This section reports the density, formation energy and lattice parameter a of 11 crystals of space group P3m1 that contain carbon. The values were calculated with VASP 6.6.1, using rVV10.

| crystal | density (g/cm³) | formation energy (eV/atom) | a (Å) |
|---|---|---|---|
| GeSnPb3C3 | 7.9 | 1.14 | 3.9459 |
| GePb4C3 | 8.5 | 1.24 | 3.9367 |
| GePb5C4 | 8.6 | 1.27 | 3.8978 |
| ZrSi3Ge2C2 | 4.6 | 0.17 | 3.2483 |
| HfSi3Ge2C2 | 5.8 | 0.18 | 3.2437 |
| Si3Ge2PbC2 | 5.6 | 0.24 | 3.2261 |
| Si3Ge2SnC2 | 4.6 | 0.21 | 3.2021 |
| Si3GeSnC3 | 4.4 | 0.01 | 3.1162 |
| Si5GeC4 | 3.3 | 0.00 | 3.0804 |
| TaSi4Ge2C3 | 5.4 | 0.13 | 3.0631 |
| AlBTeC | 4.6 | 0.45 | 2.9013 |

In general, the lattice parameter a is larger where the density is higher. This does not hold for GePb5C4 compared with GeSnPb3C3. With a higher density, 8.6 g/cm³ versus 7.9 g/cm³, GePb5C4 nonetheless has a smaller lattice parameter a, 3.8978 Å versus 3.9459 Å.

For Si3Ge2PbC2 and ZrSi3Ge2C2, the tendency is not followed either. Si3Ge2PbC2 is found to have the higher density of the two (5.6 g/cm³ and 4.6 g/cm³, respectively), whereas the lattice parameter a calculated for Si3Ge2PbC2 (3.2261 Å) is smaller than that calculated for ZrSi3Ge2C2 (3.2483 Å). Averaged over the 4 crystals that contain lead, the lattice parameter a is 3.7516 Å. For the remaining crystals the mean is 3.1222 Å. The lattice parameters a range from 2.9013 Å for AlBTeC to 3.9459 Å for GeSnPb3C3.